# Calculation results for crystals that contain niobium, density, formation energy and mean nearest-neighbour distance

Calculations with PBEsol in the unnamed plane-wave code gave the density, formation energy and mean nearest-neighbour distance of 12 crystals that contain niobium. These values are collected in the table. Unlike the other columns, the mean atomic mass is fixed by the formula. It was not calculated.

| crystal | structure | mean atomic mass (u) | density (g/cm³) | formation energy (eV/atom) | mean nearest-neighbour distance (Å) |
|---|---|---|---|---|---|
| TiNb2N3 | C2/m | 45.95 | 7.550 | -1.432 | 2.1289 |
| Sr2ScNbO6 | Pmm2 | 40.91 | 5.146 | -3.154 | 2.0934 |
| NbW2CN2 | Cm | 83.44 | 13.441 | -0.668 | 2.1673 |
| TaNbVWO8 | Imm2 | 53.05 | 8.059 | -2.446 | 1.9466 |
| Ta2NbMnO8 | Imm2 | 53.14 | 7.645 | -2.551 | 1.9853 |
| ZrTaNbRu3 | P4mm | 111.38 | 11.574 | -0.360 | 2.7074 |
| Zr2HfNbW4Si8 | Pm | 88.37 | 9.611 | -0.437 | 2.5461 |
| TiNb2CN2 | Pm | 45.62 | 6.821 | -0.981 | 2.0801 |
| Nb2SiC | P-6m2 | 56.48 | 6.893 | -0.379 | 2.3539 |
| ZrNb2Pb3O9 | P4mm | 69.51 | 8.465 | -2.194 | 2.1441 |
| Sr2ScNbO6 | C2/c | 40.91 | 5.266 | -3.222 | 2.1125 |
| Sr2NbSbO6 | Pmm2 | 48.59 | 4.843 | -2.348 | 2.0399 |

The formation energy ranges from -3.222 eV/atom for Sr2ScNbO6 (C2/c) to -0.360 eV/atom for ZrTaNbRu3. Crystals with a larger mean nearest-neighbour distance mostly have a higher formation energy as well. Sr2ScNbO6 (C2/c) is an exception. Its mean nearest-neighbour distance is larger than that of TaNbVWO8, 2.1125 Å against 1.9466 Å. Yet its formation energy is lower, -3.222 eV/atom against -2.446 eV/atom. Sr2ScNbO6 (Pmm2) and Sr2NbSbO6 form another exception. Sr2ScNbO6 (Pmm2) has the larger mean nearest-neighbour distance, 2.0934 Å against 2.0399 Å. Its formation energy is nonetheless lower, -3.154 eV/atom against -2.348 eV/atom. With 2.1289 Å and 2.1125 Å, the mean nearest-neighbour distance of TiNb2N3 and Sr2ScNbO6 (C2/c) is nearly the same. The formation energy of TiNb2N3 is -1.432 eV/atom, that of Sr2ScNbO6 (C2/c) is -3.222 eV/atom. Split the table in two. The 6 crystals that contain oxygen average -2.652 eV/atom in formation energy. The others average -0.710 eV/atom.